## Computed distance to the site's neighbours, substitution energy and change in volume per atom across lithium-doped crystals

I run PBE+D3(BJ) calculations in VASP for 6 lithium-doped crystals, and the table shows the resulting distance to the site's neighbours, substitution energy and change in volume per atom.

```
crystal  crystal structure                                                             defect  mean distance to neighbours (Å)  substitution energy (eV)  change in volume (%)
SnO                 P4/nmm                                         Li-doped, cell of 32 atoms                             2.02                     -1.05                 -1.39
CuSnO2                P4mm                                         Li-doped, cell of 32 atoms                             2.03                     -2.51                 -2.12
Na2O          antifluorite                                         Li-doped, cell of 48 atoms                             2.25                     -0.45                 -1.27
CdHgBr4              P-4m2  Li-doped, +2% biaxial strain in the (001) plane, cell of 24 atoms                             2.52                      0.23                 -3.03
MgCdCl4               C2/m                                         Li-doped, cell of 36 atoms                             2.56                      0.50                 -2.05
BeI2                  Ibam                                         Li-doped, cell of 30 atoms                             2.65                     -0.10                 -1.56
```

The distance to the site's neighbours ranges from 2.02 Å for Li-doped SnO up to 2.65 Å for Li-doped BeI2. Crystals with a larger distance to the site's neighbours mostly have a higher substitution energy as well, though not without exception.

Against this tendency, Li-doped CuSnO2 has a larger distance to the site's neighbours than Li-doped SnO (2.03 Å against 2.02 Å) and yet a lower substitution energy (-2.51 eV against -1.05 eV). The crystals that contain oxygen (3 of them) have a mean distance to the site's neighbours of 2.10 Å, the others one of 2.58 Å. Li-doped SnO has a substitution energy of -1.05 eV and Li-doped CuSnO2 one of -2.51 eV, although their distance to the site's neighbours is almost the same (2.02 Å and 2.03 Å). All defects here are neutral. Their energies assume that atoms are exchanged with the pure elements.